Band gaps computed for crystals of space group P6_3/mmc that contain oxygen

Calculations with PBEsol in SIESTA gave the band gaps of the 11 crystals of space group P6_3/mmc that contain oxygen listed here. Structural relaxation had been carried out earlier with a different method, r2SCAN. Unlike the other columns, the mean atomic mass was derived from the formula rather than calculated.

| crystal | mean atomic mass (u) | band gap (eV) |
|---|---|---|
| K2CO3 | 23 | 3.462 |
| YFeO3 | 39 | 0.000 |
| ScZn4InO7 | 41 | 1.383 |
| GaInO3 | 47 | 1.480 |
| Ba3CaNb2O9 | 52 | 3.094 |
| Ba3SrNb2O9 | 55 | 3.346 |
| Ba3Nb2SnO9 | 57 | 1.861 |
| Ba3Nb2PbO9 | 63 | 2.707 |
| TlCuO2 | 75 | 0.000 |
| YAuO2 | 79 | 2.748 |
| LaAuO2 | 92 | 2.595 |

In these data, the mean atomic mass did not follow the band gap in any recognisable way.